For 6 point defects in crystals that contain nitrogen, substitution energy and change in volume per atom were computed at the HSE06 level using the unnamed code and are summarized in the table.

```
crystal     crystal structure                      defect  substitution energy (eV)  change in volume (%)
NbN                   WC type  Sb-doped, cell of 36 atoms                     6.099                 1.161
TiN                 rock salt  Lu-doped, cell of 32 atoms                     0.845                 2.689
MoN                    P6_3mc  Cr-doped, cell of 32 atoms                     0.938                −0.986
Zr3SiGe2N8               Imm2  Nb-doped, cell of 28 atoms                     1.396                −0.849
ZrHfN2                  P-6m2  Ta-doped, cell of 36 atoms                     1.427                −0.764
ZrN                 rock salt  In-doped, cell of 32 atoms                     5.266                 0.478
```

Sb-doped NbN has the highest substitution energy in the table (6.099 eV), and Lu-doped TiN has the lowest substitution energy (0.845 eV). Substitution energy and change in volume per atom show no systematic correlation here.